Films with (001) faces: ionisation energy, band gap and electron affinity

Below are 8 films with (001) faces with their ionisation energy, band gap and electron affinity. All values come from PBE+D3 calculations run in VASP. The crystal structures were relaxed beforehand with PBEsol.

| crystal | crystal structure | film | ionisation energy (eV) | band gap (eV) | electron affinity (eV) |
|---|---|---|---|---|---|
| TeO2(001) | P4_32_12 | 5.6 Å | 5.9 | 1.21 | 4.70 |
| SnS2(001) | Fd-3m | 5.2 Å | 5.9 | 1.33 | 4.55 |
| SiO2(001) | P4_12_12 | 5.3 Å | 7.8 | 3.37 | 4.40 |
| Mg2Cd3O5(001) | – | 12 Å, Mg at the surface | 4.9 | 0.59 | 4.32 |
| Al2O3(001) | C2/m | 21.9 Å | 6.6 | 2.85 | 3.72 |
| SiGe7(001) | C2/m | 8.0 Å, H-capped | 4.5 | 1.12 | 3.36 |
| Sr2Cd3O5(001) | – | 12 Å, Sr at the surface | 3.0 | 0.68 | 2.27 |
| K4NaCl5(001) | I4/m | 12.3 Å | 6.2 | 5.01 | 1.23 |

The ionisation energy is highest for SiO2(001) and lowest for Sr2Cd3O5(001), with values of 7.8 eV and 3.0 eV. There is a general tendency for the ionisation energy to be higher in crystals where the band gap is larger. The tendency does not hold for SiGe7(001) and Mg2Cd3O5(001). With a band gap of 1.12 eV against 0.59 eV, SiGe7(001) still has an ionisation energy of 4.5 eV, which is lower than the 4.9 eV of Mg2Cd3O5(001).